**Crystals that contain cobalt: maximum atomic spin moment, mean nearest-neighbour distance and density**

For 16 crystals that contain cobalt, maximum atomic spin moment, mean nearest-neighbour distance and density were calculated with PBEsol in VASP 6.6.1, and the table gives the results. Mean atomic mass needs no calculation and is derived from the formula.

```
crystal,max. spin moment of an atom (μB),mean nearest-neighbour distance (Å),mean atomic mass (u),density (g/cm³)
K2CoAgF6 (Fm-3m),2.5,2.1679,36,4.0
MgCo3O4 (P3m1),2.5,1.9288,33,4.9
KLaCo2O6 (P4/mmm),1.7,2.0335,39,6.0
KCeCo2O6 (P4/mmm),1.3,2.0068,39,6.2
FeCoO2 (P2/m),3.4,2.0906,37,6.8
Mn3Al2Co3 (P-4m2),2.4,2.4756,49,7.2
CoCuPd2O4 (P2/m),0.5,1.9129,50,7.9
AlCo3Cu4 (P3m1),1.6,2.4841,57,8.3
MnFeCo2Ni (Fmm2),2.2,2.3926,57,9.0
Fe2CoNi9 (Cmmm),2.8,2.4540,58,9.2
Co3NiCu4 (C2),1.6,2.4547,61,9.4
CoPdB (Fmmm),0.9,2.2188,59,9.7
Fe2CoPd3 (Amm2),2.8,2.5734,82,10.4
Co6HgSn (R-3m),1.7,2.5102,84,11.0
CoPd3 (C2/c),2.1,2.6235,95,11.5
Co4NiPt2 (C2/m),1.7,2.4582,98,13.6
```

Crystals with a larger mean nearest-neighbour distance mostly have a higher mean atomic mass as well. An exception is K2CoAgF6. Its mean nearest-neighbour distance, 2.1679 Å, is larger than that of CoCuPd2O4, 1.9129 Å, but its mean atomic mass, 36 u, is lower than the 50 u of CoCuPd2O4. The mean nearest-neighbour distance hardly separates AlCo3Cu4 (2.4841 Å) from Co6HgSn (2.5102 Å). Their mean atomic masses, 57 u and 84 u, are clearly apart.